### Crystals of space group I4/mmm: density, volume per atom and maximum zone-centre phonon frequency without LO shift

This table covers 17 crystals of space group I4/mmm. For each crystal it gives density, volume per atom and maximum zone-centre phonon frequency without LO shift. The values come from rev-vdW-DF2 calculations run in CP2K 2026.2.

```
crystal        density (g/cm³)  volume per atom (Å³)  max. phonon at Γ, no LO shift (cm⁻¹)
CaN2                       3.0                 12.75                               1498.67
SrN2                       4.2                 15.30                               1495.96
Ca2SiO4                    3.8                 10.81                                745.38
YSc2N3                     4.9                 12.58                                578.00
MoSi2                      6.2                 13.64                                422.40
SrFe2As2                   6.4                 18.17                                315.14
V2W                       11.2                 14.07                                282.71
Cs2BaSnBr2Cl4              3.3                 41.38                                245.66
Cs2CdSnBr2Cl4              3.9                 33.98                                241.71
TaGe2                     10.8                 16.66                                216.45
AlAu2                     14.1                 16.57                                190.87
Pt2W                      20.4                 15.61                                178.41
Hf2Cd                     11.9                 21.78                                139.14
Cd5Te4Se                   6.9                 27.79                                135.91
Hg5Te4Se                   9.4                 28.28                                131.76
GaAu2                     14.8                 17.34                                125.05
CdHg2                     11.4                 24.91                                 83.23
```

The volume per atom ranges from 10.81 Å³ for Ca2SiO4 to 41.38 Å³ for Cs2BaSnBr2Cl4. The maximum zone-centre phonon frequency without LO shift and the volume per atom mostly move in opposite directions. Where the maximum zone-centre phonon frequency without LO shift is higher, the volume per atom is usually smaller. Compare Cs2BaSnBr2Cl4 with GaAu2. The maximum zone-centre phonon frequency without LO shift is 245.66 cm⁻¹ for Cs2BaSnBr2Cl4 and 125.05 cm⁻¹ for GaAu2, so it is higher for Cs2BaSnBr2Cl4. The volume per atom is 41.38 Å³ for Cs2BaSnBr2Cl4 and 17.34 Å³ for GaAu2, which is larger for Cs2BaSnBr2Cl4. A further exception concerns SrFe2As2 and Pt2W. Of the two, SrFe2As2 has the higher maximum zone-centre phonon frequency without LO shift: 315.14 cm⁻¹ compared with 178.41 cm⁻¹. Yet the volume per atom of SrFe2As2 is larger than that of Pt2W: 18.17 Å³ compared with 15.61 Å³. The mean volume per atom is 27.11 Å³ for the 4 crystals that contain cadmium and 17.94 Å³ for all others.